# Calculated band gaps of crystals of space group R3m

The values in the table below are the band gaps of 6 crystals of space group R3m, calculated with WC using FLEUR. Before these calculations, the structures were relaxed with rev-vdW-DF2. The column with the mean atomic mass needs no calculation, as it is fixed by the formula.

| crystal | mean atomic mass (u) | band gap (eV) |
|---|---|---|
| WS2 | 83 | 0.969 |
| ScGeBiTe4 | 120 | 0.636 |
| GeBi2Te3Se | 136 | 0.306 |
| GeSb2Te3Se | 111 | 0.215 |
| SnBiSbTe4 | 137 | 0.195 |
| GeSn4C3 | 73 | 0.000 |

The largest band gap belongs to WS2 and the smallest band gap belongs to GeSn4C3, with values of 0.969 eV and 0.000 eV. The band gap and the mean atomic mass do not seem to be connected in any obvious way here.

With WC, calculated band gaps usually come out smaller than measured values.